# Films that contain magnesium: density of states near the Fermi level and work function

Here we look at 9 films that contain magnesium. Their density of states near the Fermi level and work function were calculated in VASP 6.6.1 with r2SCAN, and the table below shows the results. The crystal structures used here had been relaxed beforehand with PBEsol.

\begin{tabular}{lrrrr}
\hline
crystal & crystal structure & film & DOS within 0.2 eV of the Fermi level (states/eV per atom) & work function (eV) \\
\hline
MgScPt2(111) & – & 8 Å, Pt at the surface & 0.77 & 3.624 \\
KMg3Hg2Bi3(100) & – & 7 Å, Hg at the surface & 0.64 & 4.422 \\
MgAgSb(110) & half-Heusler & 6.9 Å & 0.16 & 4.344 \\
MgAl2Cu(001) & – & 14 Å, Al at the surface & 0.32 & 4.334 \\
LaMg2Ni(001) & Cmcm & 4.1 Å & 0.87 & 3.219 \\
LaMg3(110) & Fm-3m & 7.9 Å & 0.72 & 3.632 \\
MgHf2In4(100) & – & 10 Å, Mg at the surface & 0.71 & 3.672 \\
Sr5Mg(10-10) & R32 & 6.0 Å & 1.16 & 2.518 \\
Mg2Zr5Hf3(11-20) & – & 8 Å, Mg at the surface & 0.98 & 3.305 \\
\hline
\end{tabular}

As a rule, though not without exceptions, the crystals whose work function is larger are those whose density of states near the Fermi level is lower. Not every pair follows the trend. Compare KMg3Hg2Bi3(100) and MgAgSb(110): the work function is 4.422 eV for KMg3Hg2Bi3(100) and 4.344 eV for MgAgSb(110), while the density of states near the Fermi level is 0.64 states/eV per atom and 0.16 states/eV per atom, so here the density of states near the Fermi level is higher for the crystal whose work function is larger.